Calculations with vdW-DF-C09 in SIESTA 5.4.2 yielded the band gaps of 6 crystals of space group Cm, which are listed below. The crystal structures had previously been relaxed with PBE. The mean atomic mass is not a calculated quantity but follows directly from the chemical formula.

| crystal | mean atomic mass (u) | band gap (eV) |
|---|---|---|
| AlGaO3 | 28.94 | 2.86 |
| Zn2Al3GaO8 | 29.24 | 2.25 |
| ZrTi3O8 | 30.23 | 2.28 |
| Ga3InO6 | 42.00 | 1.17 |
| Al5GaInAs7 | 60.28 | 1.13 |
| HfTa2Nb4N7 | 72.15 | 0.00 |

The data indicate an inverse tendency: where the mean atomic mass is higher, the band gap is mostly smaller. One departure from the trend involves ZrTi3O8 and Zn2Al3GaO8: ZrTi3O8 has the higher mean atomic mass of the two (30.23 u versus 29.24 u) but the larger band gap (2.28 eV versus 2.25 eV).

Of all entries, AlGaO3 shows the largest band gap, 2.86 eV, and HfTa2Nb4N7 the smallest, 0.00 eV. Those 3 crystals that contain aluminium show a mean band gap of 2.08 eV, whereas the others show 1.15 eV.